## A table of films that contain indium with their work function, surface energy and density of states near the Fermi level

Calculations with PBEsol in Quantum ESPRESSO 7.5 supply the work function, surface energy and density of states near the Fermi level of 9 films that contain indium, and these values make up the table below.

\begin{tabular}{lrrrrr}
\hline
crystal & crystal structure & film & work function (eV) & surface energy (J/m²) & DOS within 0.2 eV of the Fermi level (states/eV per atom) \\
\hline
Zr2InC(11-20) & P6\_3/mmc & 5.0 Å & 3.6 & 2.14 & 0.776 \\
InPt4Sb(010) & C2/m & 5.9 Å & 4.9 & 1.55 & 0.626 \\
InCo2Sb(100) & C2/m & 18.1 Å & 4.4 & 1.41 & 0.881 \\
In2AsP(11-20) & R-3m & 9.8 Å & 4.6 & 0.71 & 0.549 \\
Li5In4(11-20) & P-3m1 & 7.1 Å & 4.0 & 0.69 & 0.371 \\
LiInSn(110) & half-Heusler & 7.1 Å & 4.2 & 0.55 & 0.209 \\
In4Au(100) & C2/m & 6.0 Å & 4.0 & 0.52 & 0.473 \\
InPb(010) & C2/m & 3.4 Å & 3.9 & 0.51 & 0.604 \\
Ga2InSb2As(100) & I-4m2 & 5.5 Å & 4.4 & 0.22 & 0.368 \\
\hline
\end{tabular}

Of the crystals in the table, InCo2Sb(100) has the highest density of states near the Fermi level, at 0.881 states/eV per atom, and LiInSn(110) the lowest, at 0.209 states/eV per atom. On the whole, crystals with a higher surface energy also have a higher density of states near the Fermi level. One exception is Li5In4(11-20). Its surface energy of 0.69 J/m² exceeds the 0.51 J/m² of InPb(010), while its density of states near the Fermi level, at 0.371 states/eV per atom, is lower than that of InPb(010), at 0.604 states/eV per atom.